## Crystals of space group Pm compared by density of states near the Fermi level and mean nearest-neighbour distance

This table covers 7 crystals of space group Pm. For each, it gives the density of states near the Fermi level and mean nearest-neighbour distance, calculated with r2SCAN in GPAW.

| crystal | DOS within 0.2 eV of the Fermi level (states/eV per atom) | mean nearest-neighbour distance (Å) |
|---|---|---|
| FeCoNi2B4 | 0.395 | 1.944 |
| NbV2CN2 | 0.224 | 1.967 |
| Ga3InAs2N2 | 0.094 | 2.115 |
| NbMoCN | 0.474 | 2.174 |
| TaNb3Si3Ge | 0.362 | 2.588 |
| InCu2Ag | 0.311 | 2.650 |
| AlAg | 0.264 | 2.758 |

The largest mean nearest-neighbour distance in the table belongs to AlAg (2.758 Å). The smallest mean nearest-neighbour distance belongs to FeCoNi2B4 (1.944 Å). The density of states near the Fermi level does not follow the mean nearest-neighbour distance in any clear way here. With similar mean nearest-neighbour distances of 1.944 Å and 1.967 Å, FeCoNi2B4 and NbV2CN2 still differ in density of states near the Fermi level, at 0.395 states/eV per atom and 0.224 states/eV per atom.